### Films with (010) faces: calculated density of states near the Fermi level and work function

For 8 films with (010) faces, the density of states near the Fermi level and work function were determined by calculation. The method was PBEsol and the code was GPAW 26.7.0. All structures had been optimised with PBE before the present calculations.

| crystal | crystal structure | film | DOS within 0.2 eV of the Fermi level (states/eV per atom) | work function (eV) |
|---|---|---|---|---|
| BaSr2LaMg4(010) | – | 8 Å, La at the surface | 1.14 | 2.55 |
| Ba2AlSb(010) | – | 10 Å, Sb at the surface | 0.93 | 2.85 |
| ZrSi(010) | Cmcm | 14.9 Å | 0.68 | 3.30 |
| YNi(010) | Pnma | 10.3 Å | 0.72 | 3.38 |
| TaAl(010) | Cmmm | 14.8 Å | 0.52 | 4.16 |
| Hg(010) | bcc | 11.3 Å | 0.20 | 4.24 |
| InCuTe2(010) | C2/m | 8.3 Å | 0.54 | 4.83 |
| MoP2(010) | Cmc2_1 | 22.5 Å | 0.22 | 4.90 |

- The largest work function in the table belongs to MoP2(010) (4.90 eV), and the smallest to BaSr2LaMg4(010) (2.55 eV).
- In broad terms, the density of states near the Fermi level tends to be lower where the work function is larger.
- Comparing YNi(010) with ZrSi(010) illustrates a departure from the trend. With a work function of 3.38 eV against 3.30 eV, YNi(010) might be expected to follow the pattern, yet its density of states near the Fermi level of 0.72 states/eV per atom is higher than the 0.68 states/eV per atom found for ZrSi(010).